On the mean nearest-neighbour distance, Fermi velocity and density of crystals of space group P4/mmm that contain oxygen

We calculated the mean nearest-neighbour distance, Fermi velocity and density of 7 crystals of space group P4/mmm that contain oxygen with LDA in CP2K. The table reports the results.

<table>
<tr><th>crystal</th><th>mean nearest-neighbour distance (Å)</th><th>mean Fermi velocity (×10⁵ m/s)</th><th>density (g/cm³)</th></tr>
<tr><td>CuScO2</td><td>2.0068</td><td>5.5</td><td>5.867</td></tr>
<tr><td>InAgO2</td><td>2.1974</td><td>2.5</td><td>7.652</td></tr>
<tr><td>ScAgO2</td><td>2.1396</td><td>2.4</td><td>5.850</td></tr>
<tr><td>ZnFeO2</td><td>2.0906</td><td>2.3</td><td>6.735</td></tr>
<tr><td>GaAgO2</td><td>2.0479</td><td>2.1</td><td>7.121</td></tr>
<tr><td>AlCuO2</td><td>1.9306</td><td>1.9</td><td>5.090</td></tr>
<tr><td>FePbO2</td><td>2.3467</td><td>1.8</td><td>9.364</td></tr>
</table>

The density broadly follows the mean nearest-neighbour distance. The tendency does not hold for ScAgO2 and GaAgO2. Although the mean nearest-neighbour distance is larger for ScAgO2, at 2.1396 Å compared with 2.0479 Å, its density of 5.850 g/cm³ is lower than the 7.121 g/cm³ of GaAgO2. Of all crystals in the table, FePbO2 has the largest mean nearest-neighbour distance, at 2.3467 Å. The smallest mean nearest-neighbour distance belongs to AlCuO2, at 1.9306 Å.